### A table of mean nearest-neighbour distance and ionisation energy for single layers

In this section we turn to 7 single layers, whose mean nearest-neighbour distance and ionisation energy were calculated with PBE using SIESTA and are set out in the table below.

```
crystal   mean nearest-neighbour distance (Å)  ionisation energy (eV)
CoIrCl6                                 2.297                    6.32
ZnCl2                                   2.509                    7.92
MgCl2                                   2.544                    8.31
Mg2SnBr6                                2.751                    6.35
As2S3                                   2.386                    5.53
ZnSn2O3                                 2.157                    4.63
NiSnO2                                  1.981                    3.78
```

Among these crystals the mean nearest-neighbour distance is largest for Mg2SnBr6, at 2.751 Å, and smallest for NiSnO2, at 1.981 Å. A tendency can be seen between the two properties, in that a larger mean nearest-neighbour distance usually comes with a higher ionisation energy. Compare Mg2SnBr6 and ZnCl2. Although the mean nearest-neighbour distance of Mg2SnBr6 is larger (2.751 Å against 2.509 Å), its ionisation energy (6.35 eV) is lower than the 7.92 eV of ZnCl2.